Calculations with PET-MAD-S 1.6, run in UPET, gave the elastic constant C44, elastic constant C11, Debye temperature and elastic constant C33 of 8 crystals of the NiAs type, which are listed in the table.

```
crystal,C44 (GPa),C11 (GPa),elastic Debye temperature (K),C33 (GPa)
CuSn,8.8,76.2,113.30,119.62
AlAs,15.6,143.4,316.42,162.41
AlP,27.2,171.1,499.78,213.20
AlCu,53.1,167.8,430.69,218.74
ZnCu,57.9,168.6,350.73,232.32
NbAs,98.3,197.0,362.21,242.92
NbC,130.7,474.0,650.28,661.74
NbS,158.2,232.2,487.97,282.95
```

On the whole, the Debye temperature was higher where the elastic constant C11 was higher, although the tendency was not strict. ZnCu did not follow this tendency. Its elastic constant C11 was higher than that of AlCu (168.6 GPa against 167.8 GPa), yet its Debye temperature was lower, at 350.73 K against 430.69 K. The Debye temperature ranged from 113.30 K for CuSn to 650.28 K for NbC, so these two crystals had the lowest and the highest Debye temperature in the set. Among the crystals in the table, 3 contain copper. Their mean Debye temperature came to 298.24 K, while the remaining crystals averaged 463.33 K.